# A comparison of band gap and formation energy in crystals of space group I4/m that contain antimony

Calculations with PBE in VASP provided the band gap and formation energy of 6 crystals of space group I4/m that contain antimony, which are presented in the following table. The mean atomic mass given in the table is not a calculated quantity. It follows directly from the chemical formula.

```json
[
  {"crystal": "Sr2YSbO6", "band gap (eV)": 3.67, "formation energy (eV/atom)": -2.692, "mean atomic mass (u)": 48.2},
  {"crystal": "Nb5Sb4", "band gap (eV)": 0.00, "formation energy (eV/atom)": -0.309, "mean atomic mass (u)": 105.7},
  {"crystal": "Sb4N5", "band gap (eV)": 0.00, "formation energy (eV/atom)": 0.844, "mean atomic mass (u)": 61.9},
  {"crystal": "Sr2ScSbO6", "band gap (eV)": 3.44, "formation energy (eV/atom)": -2.702, "mean atomic mass (u)": 43.8},
  {"crystal": "TaSn2SbO6", "band gap (eV)": 0.61, "formation energy (eV/atom)": -1.604, "mean atomic mass (u)": 63.6},
  {"crystal": "Sr2GaSbO6", "band gap (eV)": 1.28, "formation energy (eV/atom)": -2.214, "mean atomic mass (u)": 46.3}
]
```

Taking separately the 3 crystals that contain strontium, one finds a mean band gap of 2.80 eV for them and of 0.20 eV for the rest. The data suggest an inverse tendency: where the band gap is larger, the formation energy is usually lower. Sr2YSbO6 and Sr2ScSbO6 go against this tendency. Sr2YSbO6 has the larger band gap of the two (3.67 eV against 3.44 eV). Yet its formation energy is higher: -2.692 eV/atom against -2.702 eV/atom.